Results for point defects in crystals that contain yttrium: outward shift of the neighbours and defect formation energy

Listed are 8 point defects in crystals that contain yttrium with their outward shift of the neighbours and defect formation energy, each calculated with PBE in the unnamed plane-wave code.

```
crystal,crystal structure,defect,mean outward shift of neighbours (Å),defect formation energy (eV)
LaYNb2O8,C2,"Nb vacancy (site 2 of 2), cell of 23 atoms",0.32,16.7
Y2Si2O7,C2/m,"Si vacancy, cell of 32 atoms",0.20,15.4
YScSi2O7,C2,"Si vacancy, cell of 32 atoms",0.32,15.0
La2Lu2Y2O9,P3m1,"O vacancy (next to 1 Lu and 3 Y), cell of 44 atoms",0.01,6.4
EuY2Se4,I-42d,"Y vacancy, cell of 27 atoms",0.12,4.6
YGa5Co,P4/mmm,"Co vacancy, cell of 27 atoms",-0.05,1.7
YMgBiSb,P4/nmm,"Y vacancy, cell of 31 atoms",-0.01,1.2
GdYSb2,R-3m,"Gd-on-Y antisite, cell of 28 atoms",0.01,0.0
```

For the 4 crystals that contain oxygen, the outward shift of the neighbours averages 0.21 Å. The remaining crystals average 0.02 Å. On the whole, the defect formation energy rises with the outward shift of the neighbours, though not in every case. An exception is the Gd-on-Y antisite in GdYSb2: its outward shift of the neighbours is larger than that of the Co vacancy in YGa5Co (0.01 Å against -0.05 Å), yet its defect formation energy is lower (0.0 eV against 1.7 eV).